Crystals that contain sulfur: effective hole mass, minimum direct gap and effective electron mass

For 12 crystals that contain sulfur, the effective hole mass, minimum direct gap and effective electron mass below were computed with PBE using FLEUR. The crystal structures were relaxed beforehand with PBE+D3(BJ).

| crystal | hole mass (mₑ) | minimum direct gap (eV) | electron mass (mₑ) |
|---|---|---|---|
| Al2SeS (P-6m2) | 0.515 | 2.334 | 0.50 |
| GaInS2 (P-6m2) | 0.346 | 0.990 | 0.16 |
| In2SeS (P-3m1) | 0.187 | 0.562 | 0.10 |
| WS2 (P6_3/mmc) | 0.630 | 1.838 | 0.50 |
| ZrPtS4 (P2/m) | 0.531 | 0.825 | 0.46 |
| PtSnS4 (P2/m) | 0.501 | 1.114 | 0.48 |
| HfS2 (CdI2 type) | 0.629 | 1.784 | 0.55 |
| ZrHf3Se2S6 (Pm) | 0.398 | 0.651 | 0.47 |
| MoS2 (P6_3/mmc) | 0.706 | 1.703 | 0.57 |
| MoSeS (P6_3mc) | 0.788 | 1.596 | 0.54 |
| HfPtS4 (P2/m) | 0.574 | 0.907 | 0.44 |
| WSeS (P6_3mc) | 0.710 | 1.727 | 0.47 |

The largest minimum direct gap belongs to Al2SeS (2.334 eV), the smallest to In2SeS (0.562 eV). The minimum direct gap mostly rises with the effective electron mass: a larger effective electron mass tends to come with a larger minimum direct gap. The trend fails for MoS2 against Al2SeS. With the larger effective electron mass (0.57 mₑ against 0.50 mₑ), MoS2 has the smaller minimum direct gap (1.703 eV against 2.334 eV). For the 3 crystals that contain platinum, the minimum direct gap averages 0.949 eV. For the others it averages 1.465 eV.